The following table gives calculated values for the maximum zone-centre phonon frequency without LO shift and minimum optical phonon frequency of 11 crystals that contain silicon. The calculations were carried out in MACE with MACE-MPA-0. Only the mean atomic mass is not a calculated quantity here, as it follows from the formula.

| crystal | max. phonon at Γ, no LO shift (cm⁻¹) | mean atomic mass (u) | min. optical phonon at Γ (cm⁻¹) |
|---|---|---|---|
| TiSi2O6 (C222) | 1097.7 | 22 | -53.32 |
| TiSiO4 (P321) | 1126.1 | 23 | -48.24 |
| NbSiO4 (Cmmm) | 823.6 | 31 | 148.02 |
| ZnSiCS (P3m1) | 516.1 | 34 | 110.45 |
| Y2NiSiS6 (P4/mmm) | 339.1 | 46 | -158.00 |
| Ti5Si3Ge2 (P2/m) | 346.8 | 47 | -88.05 |
| ZrNi6Si6 (P6/mmm) | 441.1 | 47 | -51.07 |
| NbCo6Si6 (P6/mmm) | 433.3 | 47 | -44.25 |
| ZrCoSi2 (Pmn2_1) | 368.9 | 52 | 39.70 |
| ZrSi (Cmmm) | 309.5 | 60 | 106.93 |
| TiPtSi2 (P4/mmm) | 230.8 | 75 | 73.69 |

- Among these crystals, the maximum zone-centre phonon frequency without LO shift is highest for TiSiO4 and lowest for TiPtSi2, with values of 1126.1 cm⁻¹ and 230.8 cm⁻¹ respectively.
- The table suggests an inverse connection between mean atomic mass and maximum zone-centre phonon frequency without LO shift. Crystals with a higher mean atomic mass usually show a lower maximum zone-centre phonon frequency without LO shift.
- Not every crystal fits this picture. For ZrNi6Si6 the mean atomic mass is 47 u, which is higher than the 46 u of Y2NiSiS6, but for Y2NiSiS6 the maximum zone-centre phonon frequency without LO shift is 339.1 cm⁻¹, and that of ZrNi6Si6, 441.1 cm⁻¹, is higher.
- If we separate the 3 crystals that contain oxygen from the rest, we find an average maximum zone-centre phonon frequency without LO shift of 1015.8 cm⁻¹ for this group and 373.2 cm⁻¹ for the remaining crystals.

It is customary to report imaginary phonon frequencies as negative values, and the table follows that practice. A negative frequency therefore shows that the structure is not stable in this form.